## Crystals that contain iridium: formation energy and density

The table lists the formation energy and density of 13 crystals that contain iridium, calculated with PBEsol in VASP 6.6.1.

```
crystal              formation energy (eV/atom)  density (g/cm³)
LaIrGe3 (I4mm)                            -0.77             9.32
CoPt2IrSi8 (R3m)                          -0.55             8.06
NiIr3Si2Ge2 (Pm)                          -0.55            12.15
CoIrSi (Pm)                               -0.52            12.91
Pd3Ir3Si2Ge (P-6)                         -0.49            13.27
Pt3Ir5Si4 (P3m1)                          -0.48            15.89
Al3Cu3Ir2 (P-6m2)                         -0.32             9.50
Ni2Ir5Si2Ge2 (P3m1)                       -0.27            14.04
AlCuIr (Fmmm)                             -0.07            11.51
InCuAgIr (Pmmm)                            0.05            12.92
CuIr (R-3m)                                0.11            16.37
Au3Pd3Ir4 (Pmmn)                           0.28            18.54
Au3Pd3Ir4 (Pmmm)                           0.29            18.56
```

Highest value of formation energy: Au3Pd3Ir4 (Pmmm), 0.29 eV/atom. Lowest value: LaIrGe3, -0.77 eV/atom. The density and the formation energy tend to rise together. An exception: Pd3Ir3Si2Ge, with a higher density than AlCuIr (13.27 g/cm³ against 11.51 g/cm³), has a formation energy of -0.49 eV/atom, which is lower than the -0.07 eV/atom of AlCuIr. Averaged over the 6 crystals that contain silicon, the formation energy is -0.48 eV/atom. Averaged over the others, it is -0.06 eV/atom.